The following values of substitution energy and distance to the site's neighbours were obtained from PBE calculations in VASP 6.6.1 for 15 point defects in crystals that contain zinc.

| crystal | crystal structure | defect | substitution energy (eV) | mean distance to neighbours (Å) |
|---|---|---|---|---|
| Zn2SiSnO6 | R3 | Cu-doped, cell of 40 atoms | 2.4 | 2.155 |
| ZnCd3Se2S2 | Pm | In-doped, cell of 32 atoms | 0.8 | 2.668 |
| ZnGeN2 | P3m1 | O-doped, cell of 36 atoms | −2.7 | 2.046 |
| ZnAl4Pd | I422 | Sn-doped, cell of 24 atoms | 1.2 | 2.802 |
| Ba3Zn3P2TeO14 | P321 | As-doped, cell of 46 atoms | 4.0 | 1.723 |
| Mg2Zn3O5 | R-3m | Cu-doped, cell of 40 atoms | 2.0 | 2.168 |
| MgZn3O4 | Amm2 | Al-doped, cell of 32 atoms | −2.8 | 1.813 |
| ZnCdTe2 | P3m1 | Al-doped, cell of 36 atoms | 0.8 | 2.732 |
| Zn2CdS3 | R3 | N-doped, cell of 24 atoms | 3.5 | 2.042 |
| Zn3CdSe4 | P-43m | Cu-doped, cell of 32 atoms | 1.3 | 2.432 |
| Mg5Zn3O8 | C2/m | Ga-doped, cell of 32 atoms | 1.0 | 2.097 |
| MgZn5O6 | P3m1 | N-doped, cell of 48 atoms | 5.6 | 2.014 |
| MgZnO2 | C2/m | Ga-doped, cell of 36 atoms | 0.9 | 2.085 |
| Zn5CdO6 | P3m1 | P-doped, cell of 48 atoms | 4.4 | 2.262 |
| Zn2HgSn3P6 | P-4m2 | Nb-doped, cell of 24 atoms | 0.4 | 2.425 |

The distance to the site's neighbours ranges from 1.723 Å for As-doped Ba3Zn3P2TeO14 to 2.802 Å for Sn-doped ZnAl4Pd. Knowing the distance to the site's neighbours of a crystal in this table gives no clear indication of its substitution energy. For O-doped ZnGeN2 and N-doped Zn2CdS3, the distance to the site's neighbours is nearly equal (2.046 Å and 2.042 Å), while the substitution energy differs markedly (−2.7 eV and 3.5 eV).